Values of change in volume per atom and distance to the site's neighbours are given for 10 point defects in crystals that contain magnesium. All were calculated with PBE in the unnamed code.

\begin{tabular}{lrrrr}
\hline
crystal & crystal structure & defect & change in volume (\%) & mean distance to neighbours (Å) \\
\hline
Mg6InAg & P4/mmm & Li-doped, cell of 32 atoms & -0.603 & 3.1433 \\
MgZnSe2 & P3m1 & 11.1\% Ga & 0.446 & 2.5735 \\
Mg4ZnO5 & I4/m & Al-doped, cell of 40 atoms & 0.848 & 1.9945 \\
Ca2Mg4AsN3 & Cm & Zn-doped, cell of 30 atoms & 1.393 & 2.4756 \\
Mg3AlGaO6 & R3m & F-doped, cell of 44 atoms & 1.674 & 1.9542 \\
Mg2InSn & Cmmm & 6.25\% Pb & 1.798 & 3.3286 \\
Mg4Zn3O7 & C2/m & F-doped, cell of 42 atoms & 2.266 & 2.2842 \\
MgCu5S6 & Cm & 20\% Al & 2.558 & 2.3010 \\
MgPd3 & Cu3Au type & 25\% Ce & 3.687 & 2.8749 \\
MgZnO2 & Cm & Se-doped, cell of 32 atoms & 4.924 & 2.3984 \\
\hline
\end{tabular}

The largest distance to the site's neighbours in the table belongs to Mg2InSn with 6.25% Pb (3.3286 Å), the smallest distance to the site's neighbours to F-doped Mg3AlGaO6 (1.9542 Å). A relation between distance to the site's neighbours and change in volume per atom cannot be made out from these values. For the 4 entries that contain oxygen, the mean distance to the site's neighbours is 2.1578 Å, compared with 2.7828 Å for all other entries.